Minimum direct gap, ionisation energy and mean nearest-neighbour distance across films that contain silver

This brief covers 7 films that contain silver. Their minimum direct gap, ionisation energy and mean nearest-neighbour distance, as listed in the table, were calculated with LDA in CP2K.

```
crystal,crystal structure,film,minimum direct gap (eV),ionisation energy (eV),mean nearest-neighbour distance (Å)
Ag2O(111),Pn-3m,10.9 Å,0.4,5.383,2.026
Cu3AgO2(0001),–,"12 Å, O at the surface",0.8,5.602,1.868
Cu6Ag2SeO3(0001),–,"12 Å, Se at the surface",1.0,5.083,1.921
Cu6Ag2SO3(0001),–,"12 Å, S at the surface",1.0,5.381,1.909
AgBr(11-20),wurtzite,17.4 Å,1.2,6.255,2.602
AlAgSe2(110),I-42d,6.3 Å,1.4,5.880,2.390
GaAgSe2(110),I-42d,4.2 Å,2.3,6.061,2.385
```

Among the crystals listed, AgBr(11-20) has the highest ionisation energy (6.255 eV) and Cu6Ag2SeO3(0001) the lowest (5.083 eV). The table shows a tendency for ionisation energy and mean nearest-neighbour distance to increase together: where the ionisation energy is higher, the mean nearest-neighbour distance is mostly larger. The tendency does not hold for Cu3AgO2(0001) and Cu6Ag2SeO3(0001). Although Cu3AgO2(0001) has a higher ionisation energy (5.602 eV, against 5.083 eV for Cu6Ag2SeO3(0001)), its mean nearest-neighbour distance of 1.868 Å is smaller than the 1.921 Å of Cu6Ag2SeO3(0001). A mean ionisation energy of 5.362 eV is found for the 4 entries that contain oxygen, as against 6.065 eV for the others.